### Lattice parameter a, maximum zone-centre phonon frequency without LO shift and minimum optical phonon frequency of crystals of space group Pm-3m that contain nitrogen from calculation

The following table gives the lattice parameter a, maximum zone-centre phonon frequency without LO shift and minimum optical phonon frequency for 9 crystals of space group Pm-3m that contain nitrogen. These values come from PBEsol calculations carried out in Quantum ESPRESSO.

```
crystal	a (Å)	max. phonon at Γ, no LO shift (cm⁻¹)	min. optical phonon at Γ (cm⁻¹)
Sr3SbN	5.130	237	77
Sr3NCl3	5.659	240	-120
Sc4C3N	4.589	494	227
MgHf3N4	4.462	549	141
Hf3CdN4	4.547	552	107
Ti3NbN4	4.256	583	198
V4C3N	4.104	661	221
GaAl3N4	4.098	674	225
YAl3N4	4.354	740	-188
```

Of the crystals in the table, Sr3NCl3 has the largest lattice parameter a (5.659 Å) and GaAl3N4 the smallest lattice parameter a (4.098 Å). Where the maximum zone-centre phonon frequency without LO shift is higher, the lattice parameter a is usually smaller. YAl3N4 departs from this trend. Its maximum zone-centre phonon frequency without LO shift is higher than that of V4C3N (740 cm⁻¹ against 661 cm⁻¹), yet its lattice parameter a is larger (4.354 Å against 4.104 Å). In the table, imaginary phonon frequencies are listed as negative values. Their presence shows that the structure is unstable in the given form.